### Calculated net spin moment per atom, band gap on the k-point mesh and volume per atom of crystals that contain antimony

Values: net spin moment per atom, band gap on the k-point mesh and volume per atom of 11 crystals that contain antimony, obtained from PBE+U calculations run in VASP 6.6.1. Gaps under 0.1 eV are given as zero. Mean atomic mass comes from the formula, not from the calculations.

```
crystal,structure,net moment per atom (μB),gap on the k-point mesh (eV),volume per atom (Å³),mean atomic mass (u)
V3Ni2SbO8,C2,0.0,0.95,11.97,37.1
Y2Mn3Sb3O14,C2/m,0.2,1.26,12.43,42.4
Cr3Ag2SbO8,R-3m,0.0,0.75,12.63,44.4
Li2MnSbO4,Pmn2_1,0.5,0.00,12.95,31.8
CsV3SbO9,Pmn2_1,0.2,1.43,13.55,39.4
Ca2CrSbO5,Ima2,0.0,1.33,13.76,37.1
Mn2SbPO6,Cmcm,0.0,2.68,13.78,35.9
CoSb2O4,P4_2/mbc,0.0,2.00,16.02,52.3
K2Fe2Sb2O7,P-3m1,0.0,3.37,19.74,42.0
Gd10CoSnSb4,I422,4.9,0.00,28.03,139.8
Gd5Al2Sb6,Pbam,2.9,0.00,28.34,120.8
```

Crystals with a larger band gap on the k-point mesh mostly have a smaller net spin moment per atom. Compare CsV3SbO9 and Cr3Ag2SbO8: the band gap on the k-point mesh is 1.43 eV against 0.75 eV, so larger for CsV3SbO9, but the net spin moment per atom of CsV3SbO9, 0.2 μB, is larger than the 0.0 μB of Cr3Ag2SbO8.